GPAW 26.7.0 calculations at the PBEsol level gave the band gap and formation energy of the 10 crystals that contain scandium listed here. Unlike the other columns, the mean atomic mass follows directly from the formula.

| crystal | mean atomic mass (u) | band gap (eV) | formation energy (eV/atom) |
|---|---|---|---|
| Li6LaSc (R-3m) | 28.2 | 0.0 | 0.246 |
| SrScB4C4 (P4/m) | 22.4 | 0.0 | -0.312 |
| ScAlGaN3 (P3m1) | 30.6 | 1.3 | -1.145 |
| Sc3InN (Pm-3m) | 52.7 | 0.0 | -1.247 |
| YScN2 (C2/m) | 40.5 | 0.0 | -1.914 |
| CsScBrCl2 (P4/mmm) | 65.7 | 0.0 | -1.945 |
| YSc7N8 (Cmmm) | 32.2 | 0.0 | -2.027 |
| ScBSF4 (F-43m) | 23.4 | 1.9 | -2.301 |
| ScPO4 (I4_1/amd) | 23.3 | 4.7 | -2.962 |
| SrCaScVO6 (I-4) | 32.0 | 1.5 | -3.013 |

The highest formation energy belongs to Li6LaSc, the lowest to SrCaScVO6. Where the band gap is larger, the formation energy is mostly lower. One exception: ScAlGaN3 has a larger band gap than YSc7N8 (1.3 eV against 0.0 eV), while its formation energy is higher (-1.145 eV/atom against -2.027 eV/atom).